## Calculated density, formation energy and volume per atom, crystals of space group Pm that contain germanium

The table covers 12 crystals of space group Pm that contain germanium. Their density, formation energy and volume per atom were not measured but calculated, using r2SCAN as implemented in the unnamed code. Unlike the other columns, the mean atomic mass came directly from the formula of each crystal.

| crystal | density (g/cm³) | formation energy (eV/atom) | volume per atom (Å³) | mean atomic mass (u) |
|---|---|---|---|---|
| SiGe5N8 | 4.980 | −0.34 | 11.988 | 35.95 |
| Si3GeSnC3 | 4.521 | 0.23 | 14.309 | 38.95 |
| Si3Ge5 | 4.288 | 0.03 | 21.658 | 55.93 |
| Si4Ge3Sn3PbC5 | 5.706 | 0.50 | 17.344 | 59.60 |
| Co3PdSi2Ge2 | 7.755 | −0.28 | 12.973 | 60.58 |
| CoNi2RuGe4 | 8.667 | −0.22 | 13.601 | 70.99 |
| Ni2PdPtSi3Ge | 8.665 | −0.48 | 13.792 | 71.97 |
| Ni4Ir4Si5Ge3 | 10.309 | −0.49 | 13.711 | 85.12 |
| Ni3PdIr4Si5Ge3 | 10.393 | −0.51 | 14.076 | 88.11 |
| Ni2Pd2Ir4Si5Ge3 | 10.546 | −0.52 | 14.342 | 91.09 |
| NiPd3Ir4Si5Ge3 | 10.634 | −0.54 | 14.689 | 94.07 |
| PdIrSiGe | 10.927 | −0.53 | 15.172 | 99.84 |

A higher density tended to go with a higher mean atomic mass in this table. An example that did not follow was SiGe5N8 against Si3Ge5. The density was 4.980 g/cm³ for SiGe5N8 and 4.288 g/cm³ for Si3Ge5, yet the mean atomic mass of SiGe5N8 (35.95 u) was lower than that of Si3Ge5 (55.93 u). Si3Ge5 is the less dense of the two although its atoms are heavier. The reason is that they take up more room, with a volume per atom of 21.658 Å³ against 11.988 Å³ for SiGe5N8.

Some of the crystals listed here exist only on paper. The calculations did not establish whether each of them can be made.